Table of elastic constant C12, volume per atom, elastic constant C11 and shear modulus for crystals that contain magnesium

For 9 crystals that contain magnesium, the elastic constant C12, volume per atom, elastic constant C11 and shear modulus were calculated with SevenNet-0+D3(BJ). The calculations were run in SevenNet, and the results are collected in the table.

| crystal | structure | C12 (GPa) | volume per atom (Å³) | C11 (GPa) | shear modulus (GPa) |
|---|---|---|---|---|---|
| MgCdGe2O6 | R3 | 141 | 10.7 | 310.2 | 67 |
| MgZn6O7 | R3m | 108 | 12.1 | 201.4 | 36 |
| BaMgAg2P2O8 | P-3m1 | 82 | 12.7 | 163.1 | 34 |
| MgO | zinc blende | 109 | 12.0 | 153.3 | 47 |
| MgZnF4 | P-42_1m | 90 | 11.5 | 125.2 | 40 |
| MgCl2 | CdI2 type | 17 | 22.5 | 65.7 | 12 |
| Mg2Cd2TeSe3 | P3m1 | 40 | 28.9 | 64.0 | 12 |
| Mg2Zn3Cd2Te7 | R3m | 35 | 31.3 | 62.5 | 12 |
| MgTe | wurtzite | 30 | 33.0 | 44.7 | 9 |

Of all crystals in the table, MgTe has the lowest shear modulus (9 GPa) and MgCdGe2O6 the highest (67 GPa). When the crystals are compared by volume per atom, those with the larger values are mostly found to have a lower shear modulus. An exception is found for MgO and MgZnF4: the volume per atom of MgO is larger (12.0 Å³ against 11.5 Å³), yet its shear modulus is higher (47 GPa against 40 GPa). The mean shear modulus is 46 GPa for the 4 crystals that contain oxygen and 17 GPa for all others.